## Table of maximum shift of a host atom, outward shift of the neighbours and defect formation energy for point defects in crystals that contain arsenic

We calculated the maximum shift of a host atom, outward shift of the neighbours and defect formation energy of 10 point defects in crystals that contain arsenic with PBE, using VASP 6.6.1, and collected the results in this table.

```json
[
  {"crystal": "AlIn4As5", "crystal structure": "R3m", "defect": "As vacancy (site 4 of 5), cell of 29 atoms", "max. shift of a host atom (Å)": 0.866, "mean outward shift of neighbours (Å)": -0.045, "defect formation energy (eV)": 3.20},
  {"crystal": "AlGa4Sb3As2", "crystal structure": "R3m", "defect": "As vacancy (next to 1 Al and 3 Ga), cell of 29 atoms", "max. shift of a host atom (Å)": 0.846, "mean outward shift of neighbours (Å)": -0.230, "defect formation energy (eV)": 2.74},
  {"crystal": "GaInAs2", "crystal structure": "P3m1", "defect": "As vacancy (next to 4 In), cell of 31 atoms", "max. shift of a host atom (Å)": 0.617, "mean outward shift of neighbours (Å)": -0.064, "defect formation energy (eV)": 2.02},
  {"crystal": "Al8As5P3", "crystal structure": "Cm", "defect": "As vacancy (site 1 of 5), cell of 31 atoms", "max. shift of a host atom (Å)": 0.471, "mean outward shift of neighbours (Å)": -0.196, "defect formation energy (eV)": 3.80},
  {"crystal": "GaInSbAs", "crystal structure": "P3m1", "defect": "In vacancy, cell of 35 atoms", "max. shift of a host atom (Å)": 0.379, "mean outward shift of neighbours (Å)": -0.317, "defect formation energy (eV)": 2.65},
  {"crystal": "GaIn2As2N", "crystal structure": "P3m1", "defect": "N-on-As antisite (next to 4 In), cell of 24 atoms", "max. shift of a host atom (Å)": 0.343, "mean outward shift of neighbours (Å)": -0.327, "defect formation energy (eV)": 0.86},
  {"crystal": "Al2In3Sb3As2", "crystal structure": "Imm2", "defect": "Sb-on-In antisite (site 2 of 3), cell of 30 atoms", "max. shift of a host atom (Å)": 0.162, "mean outward shift of neighbours (Å)": 0.114, "defect formation energy (eV)": 1.41},
  {"crystal": "Ga2In2As3P", "crystal structure": "R3m", "defect": "Ga-on-In antisite (next to 3 As and 1 P), cell of 32 atoms", "max. shift of a host atom (Å)": 0.139, "mean outward shift of neighbours (Å)": -0.125, "defect formation energy (eV)": -0.34},
  {"crystal": "AlGa3Sb2As2", "crystal structure": "R3m", "defect": "As-on-Ga antisite (next to 3 As and 1 Sb), cell of 32 atoms", "max. shift of a host atom (Å)": 0.111, "mean outward shift of neighbours (Å)": 0.083, "defect formation energy (eV)": 1.43},
  {"crystal": "NaCuAs", "crystal structure": "P6_3/mmc", "defect": "Cu-on-As antisite, cell of 24 atoms", "max. shift of a host atom (Å)": 0.075, "mean outward shift of neighbours (Å)": 0.075, "defect formation energy (eV)": 1.79}
]
```

The largest maximum shift of a host atom in the table belongs to the As vacancy in AlIn4As5, at 0.866 Å, and the smallest maximum shift of a host atom belongs to the Cu-on-As antisite in NaCuAs, at 0.075 Å. The maximum shift of a host atom and the defect formation energy mostly move together, so a larger maximum shift of a host atom usually means a higher defect formation energy. Not every pair fits. The maximum shift of a host atom of the N-on-As antisite in GaIn2As2N is larger than that of the Cu-on-As antisite in NaCuAs (0.343 Å against 0.075 Å), and still the defect formation energy of the N-on-As antisite in GaIn2As2N is lower (0.86 eV against 1.79 eV). Each defect is neutral, and its energy assumes atoms are exchanged with the pure elements.